## Calculated elastic constant C12 and elastic constant C11 of crystals of three elements

For 9 crystals of three elements, the elastic constant C12 and elastic constant C11 given below were obtained from PET-OMat-S calculations performed with UPET.

| crystal | structure | C12 (GPa) | C11 (GPa) |
|---|---|---|---|
| TiNbO4 | I4_1md | 32.6 | 412.39 |
| Zn3BeS4 | P-43m | 56.9 | 108.57 |
| Hf5Ti3C4 | P3m1 | 93.1 | 288.27 |
| TiCo8Mo3 | P3m1 | 116.8 | 349.44 |
| Al4Ni3Ru | P4/mmm | 117.6 | 253.29 |
| MnNi5Ir6 | P4/mmm | 134.5 | 437.82 |
| TiNbRu2 | P4/mmm | 135.1 | 342.25 |
| Ti3Si3N8 | P-6 | 156.9 | 255.07 |
| InNi4Ge | P-6m2 | 179.2 | 232.62 |

Of all entries, InNi4Ge shows the highest elastic constant C12, 179.2 GPa, and TiNbO4 the lowest, 32.6 GPa. Within this set, the elastic constant C12 does not vary in any consistent way with the elastic constant C11. Separating the 3 crystals that contain nickel from the others gives mean values of the elastic constant C12 of 143.8 GPa and 98.6 GPa, respectively.